### A table of distance to the site's neighbours and change in volume per atom for lithium-doped crystals

We calculated the distance to the site's neighbours and change in volume per atom of 14 lithium-doped crystals with PET-OMat-S, using UPET, and collected the results in the table.

| crystal | crystal structure | defect | mean distance to neighbours (Å) | change in volume (%) |
|---|---|---|---|---|
| Mg4ZnO5 | I4/m | Li-doped, cell of 40 atoms | 2.1771 | -0.01 |
| NaH | rock salt | Li-doped, cell of 32 atoms | 2.2702 | -2.56 |
| CaMgF4 | Cmmm | Li-doped, cell of 24 atoms | 2.3331 | 2.18 |
| ZnS | P6_3mc | Li-doped, cell of 36 atoms | 2.3944 | 0.45 |
| MgZn2Cd3S6 | P3m1 | Li-doped, cell of 36 atoms | 2.4139 | -0.65 |
| Ca2ZnGe3H2 | Pm | Li-doped, cell of 32 atoms | 2.4387 | -0.06 |
| NaZnP | P4/nmm | Li-doped, +3% biaxial strain in the (001) plane, cell of 24 atoms | 2.5635 | -0.12 |
| MgZn2 | cubic Laves | Li-doped, cell of 24 atoms | 2.5894 | -0.21 |
| Sn | diamond | Li-doped, cell of 32 atoms | 2.6602 | -1.57 |
| NaNbS2 | P6_3/mmc | Li-doped, cell of 32 atoms | 2.7489 | -1.22 |
| HgCdTe2 | P-4m2 | Li-doped, cell of 32 atoms | 2.7578 | -1.22 |
| Al2CuAg | P4mm | Li-doped, cell of 32 atoms | 2.8104 | -0.66 |
| Ta3Nb | Fm-3m | Li-doped, cell of 32 atoms | 2.8319 | -0.53 |
| LaZn | CsCl type | Li-doped, cell of 32 atoms | 3.3365 | 0.54 |

In this table, change in volume per atom and distance to the site's neighbours show no clear relation.